## Crystals of space group I-42d compared by density and lattice parameter a

For 6 crystals of space group I-42d, density and lattice parameter a were calculated with PBE+D4 in CP2K 2026.2 and are tabulated below. The mean atomic mass requires no calculation beyond the formula.

<table>
<tr><th>crystal</th><th>density (g/cm³)</th><th>mean atomic mass (u)</th><th>a (Å)</th></tr>
<tr><td>MgSiN2</td><td>3.126</td><td>20.1</td><td>4.62</td></tr>
<tr><td>AlAgSe2</td><td>4.991</td><td>73.2</td><td>5.98</td></tr>
<tr><td>InAlSb2</td><td>4.997</td><td>96.3</td><td>6.36</td></tr>
<tr><td>InAgSe2</td><td>5.652</td><td>95.2</td><td>6.13</td></tr>
<tr><td>InCuSe2</td><td>5.686</td><td>84.1</td><td>5.80</td></tr>
<tr><td>InCuTe2</td><td>5.909</td><td>108.4</td><td>6.24</td></tr>
</table>

Where the mean atomic mass is higher, the lattice parameter a is usually larger too. The trend does not hold for InCuSe2 and AlAgSe2: with a higher mean atomic mass (84.1 u against 73.2 u), InCuSe2 has a smaller lattice parameter a (5.80 Å against 5.98 Å). Among these crystals, InAlSb2 shows the largest lattice parameter a and MgSiN2 the smallest, with 6.36 Å and 4.62 Å.